This table gives calculated volume per atom and density for 7 crystals of space group I-43m. The method is PBE, and the program is VASP. The mean atomic mass in the table follows from the formula alone and needs no calculation.

```
crystal,volume per atom (Å³),mean atomic mass (u),density (g/cm³)
Sb,30.0,121.76,6.73
Y3ScRu4,19.0,89.49,7.83
Zr3PdSe4,19.0,87.00,7.62
Rb4O,65.1,71.57,1.82
Be3AgS4,14.7,32.89,3.72
Si4O,15.4,25.67,2.76
C4S,8.9,16.02,2.97
```

Crystals with a larger volume per atom mostly have a higher mean atomic mass as well. Compare Rb4O with Y3ScRu4: a larger volume per atom for Rb4O (65.1 Å³ against 19.0 Å³) comes with a lower mean atomic mass (71.57 u against 89.49 u). Of all entries, Rb4O shows the largest volume per atom and C4S the smallest volume per atom.